Listed below are 13 crystals that contain antimony, each with its Young's modulus and bulk modulus, all calculated with SevenNet-0 as implemented in SevenNet.

```
crystal               Young's modulus (GPa)  bulk modulus (GPa)
CuAgSi4Sb6 (Cm)                        28.0               52.49
Al3In3Sb4As2 (Cm)                      41.7               45.11
Mg2Sb (antifluorite)                   28.5               36.05
Na2MnZnSb2 (P-4m2)                     19.5               23.53
AlGaSbAs (Pm)                          52.1               48.99
AlGaSbAs (P3m1)                        55.9               51.10
Si3Sb4 (P6_3)                          22.0               33.66
Nb3Sb (Pm-3n)                         189.0              184.07
AlIn5Sb6 (Cm)                          34.4               39.18
Ga3In3Sb3AsP2 (Pm)                     45.5               44.09
K2NbSbO6 (Fm-3m)                      249.3              151.71
Al2In2SbAs2P (Pmm2)                    57.6               54.96
InNi2Sb (Pmn2_1)                       49.7              107.07
```

A higher bulk modulus is, for the most part, accompanied by a higher Young's modulus. CuAgSi4Sb6 departs from this trend. Its bulk modulus is higher than that of Ga3In3Sb3AsP2 (52.49 GPa against 44.09 GPa), yet its Young's modulus is lower (28.0 GPa against 45.5 GPa). Of the crystals listed, Nb3Sb has the highest bulk modulus, at 184.07 GPa, and Na2MnZnSb2 the lowest bulk modulus, at 23.53 GPa.